Listed here are 17 crystals of space group Pm together with their minimum direct gaps, which were obtained from PBEsol calculations in ABINIT. Unlike the other columns, the mean atomic mass comes from the formula alone, not from the calculations.

\begin{tabular}{lrr}
\hline
crystal & minimum direct gap (eV) & mean atomic mass (u) \\
\hline
In4TeSeS2 & 1.082 & 91 \\
Cd4Se3S & 0.576 & 90 \\
YAlGa2As4 & 0.355 & 69 \\
WPbO5 & 1.026 & 67 \\
Zn4Se3S & 1.371 & 66 \\
Al5GaAs6 & 1.331 & 55 \\
GaInN2 & 0.720 & 53 \\
YAlGa2P4 & 1.078 & 47 \\
Sc2AlIn3N6 & 1.794 & 45 \\
InAlN2 & 1.810 & 42 \\
Sc2GaInN4 & 1.689 & 41 \\
YAlGa2N4 & 1.821 & 39 \\
Al3BiO6 & 1.036 & 39 \\
YGa2BN4 & 1.755 & 37 \\
Al5GaP6 & 1.449 & 33 \\
Al3InO6 & 1.994 & 29 \\
Si2GeN4 & 3.614 & 26 \\
\hline
\end{tabular}

In most cases, a higher mean atomic mass goes together with a smaller minimum direct gap. Compared with GaInN2, In4TeSeS2 has a higher mean atomic mass (91 u vs. 53 u) and still a larger minimum direct gap (1.082 eV vs. 0.720 eV), contrary to the trend. Across the table, the minimum direct gap ranges from 0.355 eV for YAlGa2As4 to 3.614 eV for Si2GeN4.